Data on crystals that contain titanium: effective electron mass, volume per atom and electronic permittivity

The following data cover 8 crystals that contain titanium. Their effective electron mass, volume per atom and electronic permittivity were calculated with r2SCAN, using the unnamed code.

| crystal | structure | electron mass (mₑ) | volume per atom (Å³) | electronic relative permittivity |
|---|---|---|---|---|
| HfTiO4 | Pmc2_1 | 1.623 | 18.41 | 3.44 |
| TiSiGeSnO8 | P1 | 0.919 | 18.30 | 2.64 |
| Ba2ZrTiO6 | Fm-3m | 0.665 | 13.74 | 5.13 |
| BaSrTi2O6 | Amm2 | 0.722 | 12.46 | 5.41 |
| BaSrTi2O6 | Fm-3m | 0.619 | 12.35 | 5.85 |
| BaCaTi2O6 | Amm2 | 0.765 | 12.26 | 5.32 |
| ThTi2O6 | C2/c | 3.017 | 12.16 | 5.24 |
| TiZnN2 | P3m1 | 1.735 | 10.58 | 10.74 |

On the whole, a higher electronic permittivity goes with a smaller volume per atom. The tendency does not hold for BaSrTi2O6 (Amm2) and ThTi2O6. Here the crystal with the higher electronic permittivity, BaSrTi2O6 (Amm2) (5.41 against 5.24), has the larger volume per atom (12.46 Å³ against 12.16 Å³). The highest electronic permittivity in the table belongs to TiZnN2, at 10.74, and the lowest to TiSiGeSnO8, at 2.64.